For 19 films that contain magnesium we give the work function, band gap and surface energy. All values were computed with PBEsol using GPAW.

| crystal | crystal structure | film | work function (eV) | band gap (eV) | surface energy (J/m²) |
|---|---|---|---|---|---|
| MgAl2Cu(001) | Cmcm | 10.7 Å | 4.24 | 0.000 | 1.55 |
| MgZrGaRu(110) | F-43m | 9.1 Å | 3.59 | 0.000 | 1.42 |
| MgAgN(010) | Pnma | 5.4 Å | 4.40 | 0.000 | 1.27 |
| Mg4Ni3(110) | C2/m | 11.4 Å | 3.65 | 0.000 | 1.19 |
| MgAl5(010) | C2/m | 4.4 Å | 4.07 | 0.000 | 1.04 |
| LuMg(11-20) | WC type | 4.9 Å | 3.33 | 0.000 | 0.97 |
| MgAl(001) | Fd-3m | 4.2 Å | 3.67 | 0.000 | 0.96 |
| Mg3Ag(0001) | P6_3/mmc | 12.2 Å | 3.95 | 0.000 | 0.80 |
| Mg5In(10-10) | P-62m | 14.4 Å | 3.50 | 0.000 | 0.80 |
| LiMg7(11-20) | P-6m2 | 4.8 Å | 3.50 | 0.000 | 0.80 |
| Mg10CdPb(10-10) | P-62m | 9.5 Å | 3.58 | 0.000 | 0.75 |
| MgIn(110) | P4/mmm | 13.7 Å | 3.99 | 0.000 | 0.69 |
| BaMg2Pb2(100) | P4/nmm | 7.4 Å | 3.63 | 0.000 | 0.66 |
| Mg3Cd(111) | Cu3Au type | 5.1 Å | 3.91 | 0.000 | 0.63 |
| Mg3Sn(111) | Cu3Au type | 7.7 Å | 3.85 | 0.000 | 0.62 |
| Mg4InSb(11-20) | R-3m | 9.5 Å | 3.64 | 0.000 | 0.60 |
| MgZn2(001) | C2/c | 7.2 Å | 3.82 | 0.000 | 0.58 |
| Mg2AgSn2(001) | I4_1/amd | 15.7 Å | 4.04 | 0.000 | 0.58 |
| MgPb(100) | C2/m | 21.9 Å | 3.79 | 0.000 | 0.42 |

The surface energy does not follow the work function in any evident way in these data. Mg4Ni3(110) and BaMg2Pb2(100) have nearly the same work function (3.65 eV and 3.63 eV) but clearly different surface energies (1.19 J/m² and 0.66 J/m²). At 1.55 J/m², the surface energy of MgAl2Cu(001) is the highest in the table. That of MgPb(100), 0.42 J/m², is the lowest.